This table gives calculated values of the volume per atom, formation energy and band gap for 10 crystals that contain rubidium. The calculations used PBEsol as implemented in VASP 6.6.1. As is usual for PBEsol, the calculated band gaps are likely somewhat smaller than measured ones.

```
crystal              volume per atom (Å³)  formation energy (eV/atom)  band gap (eV)
CsRbSnI6 (P4_2/mmc)                 42.26                     -1.0973          0.000
RbAg2SbTe4 (I-42m)                  35.18                     -0.1475          0.000
RbCd2AsSe (I-4m2)                   33.16                     -0.3910          0.000
Rb2LiTe3 (Cmcm)                     41.06                     -0.7227          0.000
Rb2CuPbBr6 (Fm-3m)                  31.76                     -1.1849          0.000
RbW3 (Fm-3m)                        17.90                      2.0032          0.000
Cs5RbAu2Ge8 (Pm)                    34.64                     -0.2871          0.868
CsRbAu2Te2 (P2/m)                   37.08                     -0.6348          0.960
Rb4PdPt (R-3m)                      40.40                      0.1799          0.976
Rb2TiBr2Cl4 (Imm2)                  28.51                     -1.7949          1.490
```

In this table, the band gap and the formation energy show no clear relation to each other. Among these crystals, the formation energy is highest for RbW3 and lowest for Rb2TiBr2Cl4, at 2.0032 eV/atom and -1.7949 eV/atom respectively.